# Calculated mean nearest-neighbour distance, maximum atomic spin moment, band gap and density of crystals of space group P4_2/mnm

Table 1 lists the mean nearest-neighbour distance, maximum atomic spin moment, band gap and density of 6 crystals of space group P4_2/mnm. I calculated all values with PBE in SIESTA 5.4.2.

\begin{tabular}{lrrrr}
\hline
crystal & mean nearest-neighbour distance (Å) & max. spin moment of an atom (μB) & band gap (eV) & density (g/cm³) \\
\hline
MnF2 & 2.12 & 4.59 & 2.530 & 3.8 \\
NiF2 & 2.02 & 1.62 & 1.234 & 4.6 \\
FeF2 & 2.00 & 3.62 & 0.325 & 4.2 \\
MoO2 & 1.98 & 1.73 & 0.000 & 6.3 \\
CrF2 & 1.97 & 3.69 & 0.000 & 3.9 \\
VO2 & 1.93 & 1.04 & 0.000 & 4.6 \\
\hline
\end{tabular}

At 2.12 Å, the mean nearest-neighbour distance of MnF2 is the largest in the table. The smallest mean nearest-neighbour distance, 1.93 Å, belongs to VO2. The band gap and the mean nearest-neighbour distance broadly go together in this table. A larger band gap usually comes with a larger mean nearest-neighbour distance.